Calculated density, formation energy and volume per atom for crystals of two elements

The density, formation energy and volume per atom shown here were obtained from MACE-MPA-0 calculations in MACE for 12 crystals of two elements.

| crystal | structure | density (g/cm³) | formation energy (eV/atom) | volume per atom (Å³) |
|---|---|---|---|---|
| GdCl3 | P6_3/m | 4.3 | −2.3981 | 25.4 |
| LaB6 | Pm-3m | 4.6 | −0.5806 | 10.4 |
| MoB | Cmcm | 8.5 | −0.5112 | 10.4 |
| TiGe | P4/nmm | 6.1 | −0.4312 | 16.4 |
| LaZn2 | P6/mmm | 6.4 | −0.3628 | 23.2 |
| Rb3Sb | Fm-3m | 3.7 | −0.3366 | 42.8 |
| Mg2Ge | I4/mcm | 3.2 | −0.1126 | 20.7 |
| Mg2Zn | P-62m | 3.2 | −0.0126 | 19.9 |
| FeCo | Pmm2 | 8.2 | −0.0068 | 11.6 |
| TiAl2 | fluorite | 2.9 | 0.2290 | 19.2 |
| HfW | P4/mmm | 16.0 | 0.3525 | 18.8 |
| CoRu7 | Im-3m | 11.4 | 0.5712 | 14.0 |

CoRu7 came out with the highest formation energy, 0.5712 eV/atom, and GdCl3 with the lowest formation energy, −2.3981 eV/atom. Across the table, the formation energy did not follow the density in any clear way.